Table lists 7 films with (11-20) faces with surface energy and mean nearest-neighbour distance, calculated with PET-MAD-S 1.6 in UPET.

\begin{tabular}{lrrrr}
\hline
crystal & crystal structure & film & surface energy (J/m²) & mean nearest-neighbour distance (Å) \\
\hline
Al5P3N2(11-20) & R3m & 7.2 Å & 0.538 & 2.0728 \\
Ru(11-20) & hcp & 5.4 Å & 3.565 & 2.5497 \\
TaNbC2(11-20) & R-3m & 7.9 Å & 3.497 & 2.1565 \\
Sc2TaNbN4(11-20) & P-6m2 & 4.6 Å & 3.085 & 2.0438 \\
NbN(11-20) & WC type & 4.4 Å & 3.200 & 2.1133 \\
ZnS(11-20) & R3m & 7.6 Å & 0.508 & 2.2678 \\
In3Sb2As(11-20) & P3m1 & 6.8 Å & 0.503 & 2.7254 \\
\hline
\end{tabular}

Surface energy and mean nearest-neighbour distance show no consistent trend here. Surface energy is almost the same for ZnS(11-20) and In3Sb2As(11-20), 0.508 J/m² and 0.503 J/m². Mean nearest-neighbour distance differs clearly: 2.2678 Å and 2.7254 Å.